I calculated the elastic constant C13, Young's modulus, longitudinal speed of sound and isotopically pure lattice thermal conductivity at 300 K of 6 crystals of space group P3m1 with PBEsol, running Quantum ESPRESSO, and set out the values in the table below.

\begin{tabular}{lrrrr}
\hline
crystal & C13 (GPa) & Young's modulus (GPa) & longitudinal speed of sound (km/s) & lattice thermal conductivity at 300 K, single isotopes (W/(m K)) \\
\hline
ZrSiC2 & 133 & 143.2 & 7.2 & 39.10 \\
Al2InN3 & 89 & 219.2 & 7.7 & 79.38 \\
MgCdS2 & 45 & 46.6 & 4.8 & 12.63 \\
CdHgS2 & 44 & 44.8 & 3.6 & 2.05 \\
GaAlP2 & 42 & 121.3 & 6.8 & 50.32 \\
Al2SbAs & 31 & 82.3 & 5.1 & 29.15 \\
\hline
\end{tabular}

The longitudinal speed of sound ranges from 3.6 km/s for CdHgS2 to 7.7 km/s for Al2InN3. In this table the order of the crystals by longitudinal speed of sound is the same as their order by Young's modulus, with no exceptions. If I take only the 3 crystals that contain aluminium, the mean longitudinal speed of sound comes to 6.5 km/s. The remaining crystals give a mean of 5.2 km/s.